### Minimum optical phonon frequency and bulk modulus of crystals of space group Pmmm

We calculate the minimum optical phonon frequency and bulk modulus of 7 crystals of space group Pmmm with PET-OMAD-S in UPET, and the following table reports the results. Unlike the other columns, the mean atomic mass requires no calculation, since the formula determines it.

| crystal | mean atomic mass (u) | min. optical phonon at Γ (cm⁻¹) | bulk modulus (GPa) |
|---|---|---|---|
| Ge8Te7S | 94.14 | -117.1 | 59.13 |
| Sn8Te7S | 117.18 | -57.1 | 50.17 |
| Pb8Te7S | 161.43 | -31.0 | 47.86 |
| Ti7TaSi8 | 46.29 | -29.9 | 136.48 |
| Ca6As2Br3Cl3 | 52.60 | 29.5 | 39.18 |
| ZrVPd2Si4 | 58.42 | 34.4 | 161.44 |
| YNbB4 | 37.51 | 208.8 | 206.68 |

- Among these crystals, YNbB4 has the highest minimum optical phonon frequency, 208.8 cm⁻¹, and Ge8Te7S the lowest, -117.1 cm⁻¹.
- The table shows a general tendency for the minimum optical phonon frequency to drop as the mean atomic mass grows.
- Pb8Te7S and Ge8Te7S depart from the trend. With a mean atomic mass of 161.43 u, Pb8Te7S exceeds Ge8Te7S (94.14 u), yet the minimum optical phonon frequency of Pb8Te7S, -31.0 cm⁻¹, is higher than that of Ge8Te7S, -117.1 cm⁻¹.
- Another exception involves ZrVPd2Si4 and Ti7TaSi8. Although ZrVPd2Si4 has the higher mean atomic mass of the two, 58.42 u compared with 46.29 u, its minimum optical phonon frequency (34.4 cm⁻¹) is higher than that of Ti7TaSi8 (-29.9 cm⁻¹).

Negative entries in the phonon table stand for imaginary frequencies. Wherever one appears, the structure is unstable in the form given.